Results for point defects in crystals that contain silicon, change in volume per atom and density of states near the Fermi level

Calculated here with TPSS in VASP 6.6.1: change in volume per atom and density of states near the Fermi level of 7 point defects in crystals that contain silicon, one row per crystal.

```
crystal	crystal structure	defect	change in volume (%)	DOS within 0.4 eV of the Fermi level (states/eV per atom)
NiSi2	I4/mmm	Co-doped, −0.75% biaxial strain in the (001) plane, cell of 24 atoms	-0.842	0.3
Si8Ge7C	Amm2	14.3% As	-0.399	0.1
Cr3Si	Pm-3n	12.5% As	0.544	0.7
HfTiMo2Si4	Pmm2	25% Ge	1.903	0.6
PtIrSi2	Pmn2_1	Bi-doped, cell of 32 atoms	3.138	0.2
Si6GeC5	Pmm2	20% B	3.826	0.1
Fe11Si5	Pm-3m	20% Sb	5.410	0.8
```

Knowing the density of states near the Fermi level of a crystal here says little about its change in volume per atom.